Table of Fermi velocity and density of states near the Fermi level for crystals of space group P3m1

The table lists Fermi velocity and density of states near the Fermi level for 18 crystals of space group P3m1, calculated with PBE in Quantum ESPRESSO. All crystal structures had been relaxed with PBEsol before these calculations. The mean atomic mass is not a calculated result but follows from the formula.

| crystal | mean Fermi velocity (×10⁵ m/s) | DOS within 0.2 eV of the Fermi level (states/eV per atom) | mean atomic mass (u) |
|---|---|---|---|
| MnCr2Co | 2.3 | 1.368 | 54.5 |
| MnFe2Co | 2.8 | 1.326 | 56.4 |
| TaCrCN | 2.8 | 0.477 | 64.7 |
| MnFeNi | 2.8 | 1.260 | 56.5 |
| Ni2SO | 2.9 | 1.029 | 41.4 |
| Ni2TeO | 3.1 | 0.915 | 65.2 |
| TaVCN | 3.3 | 0.612 | 64.5 |
| CuRh | 3.4 | 1.048 | 83.2 |
| CrWCN | 3.5 | 0.522 | 65.5 |
| GeSn2Pb | 4.1 | 0.208 | 129.3 |
| CuIr | 4.1 | 0.828 | 127.9 |
| InBAs2 | 4.1 | 0.175 | 68.9 |
| SiGe2C | 4.5 | 0.171 | 46.3 |
| InBSb2 | 4.8 | 0.253 | 92.3 |
| Si3C | 5.3 | 0.238 | 24.1 |
| PtTeSe | 5.4 | 0.323 | 133.9 |
| InCuAu2 | 8.8 | 0.271 | 143.1 |
| InAgAu2 | 10.5 | 0.241 | 154.2 |

Sorting by Fermi velocity roughly reverses the order by density of states near the Fermi level, with lower densities of states near the Fermi level mostly among crystals of higher Fermi velocity. An exception: CuRh has a higher Fermi velocity than TaCrCN (3.4 ×10⁵ m/s against 2.8 ×10⁵ m/s), yet its density of states near the Fermi level is higher (1.048 states/eV per atom against 0.477 states/eV per atom). The Fermi velocity is highest for InAgAu2 (10.5 ×10⁵ m/s) and lowest for MnCr2Co (2.3 ×10⁵ m/s). Averaged over the 4 crystals that contain indium, the Fermi velocity is 7.0 ×10⁵ m/s, against 3.6 ×10⁵ m/s for the rest.